For 10 crystals that contain silicon, the table gives the minimum optical phonon frequency and longitudinal speed of sound as calculated with SevenNet-0+D3(BJ) in SevenNet.

| crystal | structure | min. optical phonon at Γ (cm⁻¹) | longitudinal speed of sound (km/s) |
|---|---|---|---|
| Si5SnN8 | F-43m | 201.33 | 10.26 |
| ZrSi5N8 | F-43m | 204.13 | 9.82 |
| Si6SnC7 | R3m | 76.61 | 9.16 |
| Mg4Si3GeN8 | P1 | 179.67 | 9.15 |
| Mg2SiGeO6 | R3 | 230.78 | 8.48 |
| Mg2ZrSiO6 | R3 | 186.51 | 7.69 |
| ZrSiN2O | Cc | 109.54 | 7.00 |
| Cd4Si3GeN8 | P1 | 88.14 | 6.71 |
| TiSiO4 | F222 | 15.94 | 6.29 |
| SnSiO4 | P2 | 37.85 | 3.27 |

- Of all crystals in the table, Si5SnN8 has the highest longitudinal speed of sound (10.26 km/s) and SnSiO4 the lowest (3.27 km/s).
- In most cases, a higher longitudinal speed of sound goes together with a higher minimum optical phonon frequency.
- One departure is seen for Si6SnC7, whose longitudinal speed of sound of 9.16 km/s is higher than the 7.69 km/s of Mg2ZrSiO6, while its minimum optical phonon frequency of 76.61 cm⁻¹ is lower than the 186.51 cm⁻¹ of Mg2ZrSiO6.
- A further case is Si5SnN8, which has a higher longitudinal speed of sound than Mg2SiGeO6 (10.26 km/s and 8.48 km/s) but a minimum optical phonon frequency that is lower than the one for Mg2SiGeO6 (201.33 cm⁻¹ versus 230.78 cm⁻¹).
- Averaging the longitudinal speed of sound gives 6.55 km/s over the 5 crystals that contain oxygen and 9.02 km/s over the others.